For 11 crystals that contain tellurium, the effective electron mass and formation energy were calculated with r2SCAN using VASP, and the results are given below.

| crystal | structure | electron mass (mₑ) | formation energy (eV/atom) |
|---|---|---|---|
| Ge4SnTe4Se | Cm | 0.24 | -0.10 |
| Fe2TeSe3 | Pm | 1.84 | -0.22 |
| MgAg2SiTe4 | I-4 | 0.15 | -0.34 |
| Zn3Cd3Te5Se | P3m1 | 0.13 | -0.56 |
| Mg2Hg2Te3Se | Fmm2 | 0.10 | -0.67 |
| MgZnCdTe3 | P3m1 | 0.14 | -0.71 |
| Al3GaTe2Se2S2 | P1 | 0.40 | -0.88 |
| Cs2Te3 | Cmc2_1 | 0.43 | -0.92 |
| CaMg2CdTe4 | Cm | 0.21 | -1.05 |
| Cs2TeI3Cl3 | Fmm2 | 0.48 | -1.29 |
| Mg6TeS5 | C2 | 0.30 | -1.53 |

Among the listed crystals, the effective electron mass of Fe2TeSe3 is largest and that of Mg2Hg2Te3Se is smallest, with 1.84 mₑ and 0.10 mₑ respectively. From these values, no systematic dependence of the formation energy on the effective electron mass can be identified.